The table below lists the band gap and electron affinity of 9 films with (11-20) faces, as calculated with r2SCAN in VASP. The geometries were not relaxed with the method used here but beforehand with PBEsol.

| crystal | crystal structure | film | band gap (eV) | electron affinity (eV) |
|---|---|---|---|---|
| AlBN2(11-20) | – | 7 Å, Al at the surface | 2.89 | 2.2 |
| Al4SbAs2P(11-20) | R3m | 6.1 Å | 0.25 | 5.1 |
| AlB2Sb2As(11-20) | P3m1 | 7.6 Å | 0.60 | 4.4 |
| Si3Ge2Sn(11-20) | P3m1 | 6.0 Å, H-capped | 1.71 | 3.2 |
| LaAlH6(11-20) | R-3m | 16.1 Å | 2.69 | 3.0 |
| AlSb(11-20) | wurtzite | 13.1 Å | 1.32 | 3.8 |
| CdS(11-20) | wurtzite | 10.3 Å | 2.22 | 4.1 |
| LiScTe2(11-20) | R3m | 9.2 Å | 1.08 | 3.9 |
| HgP2(11-20) | P6_3/mmc | 4.9 Å | 1.17 | 3.7 |

The electron affinity ranges from 2.2 eV for AlBN2(11-20) to 5.1 eV for Al4SbAs2P(11-20). There is a tendency for electron affinity and band gap to run in opposite directions: a larger electron affinity generally comes with a smaller band gap. An exception is CdS(11-20): its electron affinity is larger than that of HgP2(11-20) (4.1 eV against 3.7 eV), yet its band gap is larger (2.22 eV against 1.17 eV). The 3 crystals that contain antimony have a mean electron affinity of 4.4 eV, the others one of 3.4 eV.